# Table of surface energy, mean nearest-neighbour distance, density of states near the Fermi level and work function for films with (010) faces

Using VASP with PBEsol, the surface energy, mean nearest-neighbour distance, density of states near the Fermi level and work function were computed for 9 films with (010) faces. The table below summarises the results.

| crystal | crystal structure | film | surface energy (J/m²) | mean nearest-neighbour distance (Å) | DOS within 0.2 eV of the Fermi level (states/eV per atom) | work function (eV) |
|---|---|---|---|---|---|---|
| Ta3CN2(010) | Imm2 | 13.5 Å | 3.8 | 2.05 | 0.37 | 4.69 |
| TcO2(010) | P2_1/c | 7.1 Å | 1.8 | 1.90 | 0.59 | 5.67 |
| Zn2Al3(010) | Immm | 7.1 Å | 1.0 | 2.75 | 0.47 | 4.14 |
| CoB4(010) | Pnnm | 8.0 Å | 3.5 | 1.75 | 0.33 | 5.52 |
| Si2GeSn(010) | Cm | 7.7 Å | 0.8 | 2.50 | 0.36 | 4.46 |
| Ta4VC5(010) | Immm | 4.4 Å | 1.9 | 2.11 | 0.40 | 3.45 |
| Zr4CN(010) | Cmmm | 15.3 Å | 2.1 | 2.25 | 0.69 | 3.22 |
| Ba2Bi3(010) | Immm | 7.8 Å | 0.5 | 3.29 | 1.02 | 3.89 |
| NaO2(010) | Pnnm | 11.1 Å | 0.4 | 1.67 | 1.16 | 4.78 |

On the whole, where the mean nearest-neighbour distance was larger, the work function was smaller. This tendency did not hold for TcO2(010) and NaO2(010). Although TcO2(010) had the larger mean nearest-neighbour distance (1.90 Å against 1.67 Å), its work function of 5.67 eV was larger than the 4.78 eV of NaO2(010). No crystal in the table exceeded Ba2Bi3(010) in mean nearest-neighbour distance (3.29 Å), and none fell below NaO2(010) (1.67 Å).